### Crystals of space group Immm: computed band gap and density

We calculated band gap and density for 9 crystals of space group Immm with r2SCAN in VASP, and the results are collected in the table below.

| crystal | band gap (eV) | density (g/cm³) |
|---|---|---|
| SiGe3O8 | 3.1 | 5.78 |
| AlGa2N3 | 1.9 | 6.39 |
| HfSiSn2O8 | 2.9 | 7.12 |
| Y2TaN3O | 0.6 | 7.27 |
| HfGeSn2O8 | 2.2 | 7.41 |
| Zr4Hf3N7 | 0.0 | 10.01 |
| NiAg2 | 0.0 | 10.18 |
| ZrHf4N5 | 0.0 | 12.53 |
| AlW3 | 0.0 | 15.41 |

For band gap, the mean is 2.2 eV across the 4 crystals that contain oxygen and 0.4 eV across the others. In most cases a larger band gap goes along with a lower density. HfSiSn2O8 and AlGa2N3 are a case where it does not hold. HfSiSn2O8 has 2.9 eV for band gap and AlGa2N3 has 1.9 eV, yet the density of HfSiSn2O8 is higher, at 7.12 g/cm³ against 6.39 g/cm³.